**Density, formation energy and volume per atom of crystals that contain titanium**

For 12 crystals that contain titanium, the density, formation energy and volume per atom were calculated with SevenNet-0 using SevenNet, and the results are collected in the table below. The mean atomic mass is not a calculated result but follows directly from the chemical formula.

| crystal | structure | density (g/cm³) | formation energy (eV/atom) | mean atomic mass (u) | volume per atom (Å³) |
|---|---|---|---|---|---|
| TiTaW2 | Cmm2 | 14.823 | −0.12 | 149 | 16.705 |
| Ti6Si2B | P-62m | 4.435 | −0.72 | 39 | 14.734 |
| HfTi2Nb3N6 | C2/m | 8.208 | −1.39 | 53 | 10.738 |
| TiSi2O6 | C2 | 2.328 | −2.91 | 22 | 15.852 |
| HfTiNbN3 | Imm2 | 9.209 | −1.53 | 60 | 10.858 |
| HfTiPb2O6 | I4/m | 9.182 | −2.46 | 74 | 13.324 |
| Ti3Nb2Cr3N8 | Pm | 6.327 | −1.03 | 37 | 9.801 |
| TiAl2 | Cmcm | 3.510 | −0.40 | 34 | 16.057 |
| HfTiTaNbN4 | P2/m | 10.721 | −1.40 | 70 | 10.770 |
| BaSrZrTiO6 | Pmmm | 5.500 | −3.19 | 46 | 13.888 |
| TiMnCo4Pb2 | P4/nmm | 10.741 | 0.09 | 94 | 14.550 |
| Ti4V4Mn4FeCo3 | I4mm | 7.088 | −0.34 | 53 | 12.412 |

There is a general tendency for the density to be higher where the mean atomic mass is higher, although the pattern is not strict. Ti6Si2B and Ti3Nb2Cr3N8 illustrate an exception: the mean atomic mass of Ti6Si2B (39 u) is higher than that of Ti3Nb2Cr3N8 (37 u), but the density of Ti6Si2B (4.435 g/cm³) is lower than that of Ti3Nb2Cr3N8 (6.327 g/cm³). Although its atoms are heavier, Ti6Si2B is the less dense of the two because they take up more room, 14.734 Å³ per atom against 9.801 Å³ for Ti3Nb2Cr3N8. The highest density in the table belongs to TiTaW2 (14.823 g/cm³). The lowest density belongs to TiSi2O6 (2.328 g/cm³).